Films that contain phosphorus, computed surface energy and band gap

The table holds calculated surface energy and band gap of 15 films that contain phosphorus. Method: LDA. Program: GPAW 26.7.0.

\begin{tabular}{lrrrr}
\hline
crystal & crystal structure & film & surface energy (J/m²) & band gap (eV) \\
\hline
BaCuP(11-20) & P6\_3/mmc & 8.2 Å & 0.860 & 0.26 \\
PdPTe(010) & Cm & 9.1 Å & 0.846 & 0.00 \\
CaMn2AsP(11-20) & P3m1 & 7.5 Å & 1.431 & 0.00 \\
Al2GaAsP2(11-20) & P3m1 & 5.9 Å & 1.033 & 0.34 \\
BP(11-20) & wurtzite & 9.5 Å & 2.006 & 1.10 \\
CuPN2(110) & I-42d & 4.6 Å & 1.955 & 1.55 \\
Al2GaP3(010) & Imm2 & 11.7 Å & 1.120 & 1.16 \\
AlInAsP(11-20) & R3m & 4.0 Å & 0.649 & 1.79 \\
B6AsP2N3(10-10) & P31m & 4.3 Å & 0.671 & 0.00 \\
ZnCdPF(11-20) & P-6m2 & 4.0 Å & 0.425 & 1.59 \\
K3P(0001) & P6\_3/mmc & 14.6 Å & 0.264 & 0.28 \\
Al3As2P(100) & I-4m2 & 9.9 Å & 0.966 & 0.74 \\
Os2P2NCl(010) & Pc & 11.2 Å & 0.640 & 0.00 \\
In3As2P(100) & C2 & 18.9 Å & 0.713 & 0.48 \\
In3SbAsP(100) & Imm2 & 4.3 Å & 0.533 & 0.95 \\
\hline
\end{tabular}

The surface energy is highest for BP(11-20) (2.006 J/m²) and lowest for K3P(0001) (0.264 J/m²). The surface energy and the band gap show no clear relation in this table. For AlInAsP(11-20) and Os2P2NCl(010), the surface energy is close: 0.649 J/m² and 0.640 J/m². The band gap, however, is 1.79 eV for AlInAsP(11-20) and 0.00 eV for Os2P2NCl(010).